# Volume per atom, elastic constant C11, Debye temperature and density for crystals of space group P6_3mc

The table below lists the volume per atom, elastic constant C11, Debye temperature and density of 11 crystals of space group P6_3mc, calculated with PBEsol in VASP 6.6.1.

```
crystal   volume per atom (Å³)  C11 (GPa)  elastic Debye temperature (K)  density (g/cm³)
MgHgTe2                  33.99       58.4                          149.6            5.864
Zn2HgTe3                 30.09       71.8                          182.6            6.569
ZnHgSe2                  25.59       77.8                          188.5            6.878
Ga2InSb3                 30.62       79.6                          218.6            5.599
ZnHgS2                   22.21       91.6                          226.1            6.171
MgZnSe2                  24.26       83.9                          250.3            4.237
KSnP                     28.84       68.1                          253.2            3.623
ZnSe                     22.41      106.8                          273.8            5.348
HfSiC2                   12.98      291.2                          393.9            7.377
NbNiGe                   14.13      324.8                          440.3            8.783
TiSi2C3                  11.17      384.6                          738.4            3.472
```

The elastic constant C11 ranges from 58.4 GPa for MgHgTe2 to 384.6 GPa for TiSi2C3. Crystals with a larger volume per atom mostly have a lower elastic constant C11. One case against the tendency: Ga2InSb3, with a larger volume per atom than KSnP (30.62 Å³ against 28.84 Å³), has an elastic constant C11 of 79.6 GPa, which is higher than the 68.1 GPa of KSnP. A mean elastic constant C11 of 74.9 GPa holds for the 4 crystals that contain mercury, against 191.3 GPa for all others.